# Point defects in crystals that contain cadmium: distance to the site's neighbours and change in volume per atom

For 9 point defects in crystals that contain cadmium, the distance to the site's neighbours and change in volume per atom were computed at the PBEsol level with VASP. The table gives the results.

| crystal | crystal structure | defect | mean distance to neighbours (Å) | change in volume (%) |
|---|---|---|---|---|
| CdHgTeS | R3m | N-doped, cell of 28 atoms | 2.19 | -3.48 |
| CdO | rock salt | Mg-doped, cell of 32 atoms | 2.21 | -1.51 |
| ZnCd4Se5 | I-4m2 | 4% P | 2.47 | -0.56 |
| Mg2ZnCdTe4 | P3m1 | Li-doped, cell of 32 atoms | 2.74 | 0.22 |
| Cd2TeSe | Pmn2_1 | 25% Bi | 2.83 | 0.33 |
| Cd3Te2Se | I-4m2 | 11.1% Cl | 2.81 | 0.66 |
| Mg2Cd2Te3S | Pmm2 | In-doped, cell of 32 atoms | 2.89 | 1.08 |
| Zn4CdSe5 | R3m | I-doped, cell of 30 atoms | 2.90 | 2.91 |
| Zn3CdS4 | P3m1 | 12.5% Bi | 2.70 | 5.29 |

At the top of the change in volume per atom range stands Zn3CdS4 with 12.5% Bi with 5.29 %. At the bottom stands N-doped CdHgTeS with -3.48 %. In most pairs of crystals, the one with the larger distance to the site's neighbours also has the larger change in volume per atom. Cd2TeSe with 25% Bi and Zn3CdS4 with 12.5% Bi go against this tendency. Cd2TeSe with 25% Bi has the larger distance to the site's neighbours (2.83 Å against 2.70 Å), yet its change in volume per atom, 0.33 %, is smaller than that of Zn3CdS4 with 12.5% Bi, 5.29 %. Among the 4 crystals that contain zinc, the change in volume per atom averages 1.97 %. Outside this group the average is -0.58 %.